For 12 crystals of space group P1, the density and volume per atom were calculated with PBE, using VASP, and are listed in the table. Mean atomic masses are derived from the formulas and are not outputs of the calculations. Volumes from PBE tend to be slightly larger than measured ones, which makes the densities slightly too low.

| crystal | mean atomic mass (u) | density (g/cm³) | volume per atom (Å³) |
|---|---|---|---|
| BeSn2S3 | 57.10 | 3.4 | 28.06 |
| Ag7Sn5 | 112.39 | 8.5 | 22.06 |
| W3N2 | 115.91 | 14.9 | 12.94 |
| ZnInCdAgSe4 | 89.55 | 5.3 | 27.84 |
| Si4Sn15C | 95.25 | 5.2 | 30.35 |
| Si5C19 | 15.36 | 3.3 | 7.72 |
| Zr2H3 | 37.09 | 5.9 | 10.46 |
| Ga4TlB5N10 | 33.87 | 5.8 | 9.69 |
| TiH4 | 10.38 | 2.0 | 8.45 |
| GaCu6Si | 59.89 | 7.9 | 12.59 |
| NiC6 | 18.68 | 3.7 | 8.29 |
| Be16H | 8.54 | 1.8 | 7.67 |

Of all entries, Be16H shows the lowest density, 1.8 g/cm³, while W3N2 shows the highest, 14.9 g/cm³. Crystals with a higher density tend to have a higher mean atomic mass as well. One exception is Zr2H3. Its density of 5.9 g/cm³ is higher than the 5.2 g/cm³ of Si4Sn15C, but its mean atomic mass, 37.09 u, is lower than that of Si4Sn15C, 95.25 u. Even with heavier atoms, Si4Sn15C ends up less dense than Zr2H3. Each atom of Si4Sn15C occupies 30.35 Å³, while each atom of Zr2H3 occupies 10.46 Å³, and density is mean atomic mass over volume per atom. Of the crystals listed, 3 contain hydrogen. Their mean density is 3.2 g/cm³, compared with 6.4 g/cm³ for the others.